## Crystals with the hcp structure: minimum optical phonon frequency and lattice parameter a

This table gives calculated minimum optical phonon frequency and lattice parameter a of 12 crystals with the hcp structure. The calculations were done with PBEsol in GPAW.

```
crystal  min. optical phonon at Γ (cm⁻¹)   a (Å)
Rb                                 18.55  4.9256
Na                                 52.04  3.6828
La                                 30.38  3.6540
Y                                  89.93  3.5955
Lu                                 73.30  3.4480
Pb                                 26.90  3.4351
Sc                                137.03  3.2763
Hf                                 79.34  3.1661
Li                                125.83  3.0688
Ti                                128.49  2.8978
Ni                                142.88  2.4495
Be                                473.26  2.2719
```

Be has the highest minimum optical phonon frequency in the table (473.26 cm⁻¹), and Rb has the lowest minimum optical phonon frequency (18.55 cm⁻¹). Minimum optical phonon frequency and lattice parameter a mostly change in opposite directions, with higher minimum optical phonon frequencies going along with smaller lattice parameters a. The trend does not always hold. Na has a higher minimum optical phonon frequency than Pb (52.04 cm⁻¹ against 26.90 cm⁻¹), yet its lattice parameter a is larger: 3.6828 Å compared with 3.4351 Å. Sc and Li also run against the trend. The minimum optical phonon frequency of Sc is higher (137.03 cm⁻¹ against 125.83 cm⁻¹), but the lattice parameter a of Sc, 3.2763 Å, is larger than the 3.0688 Å found for Li.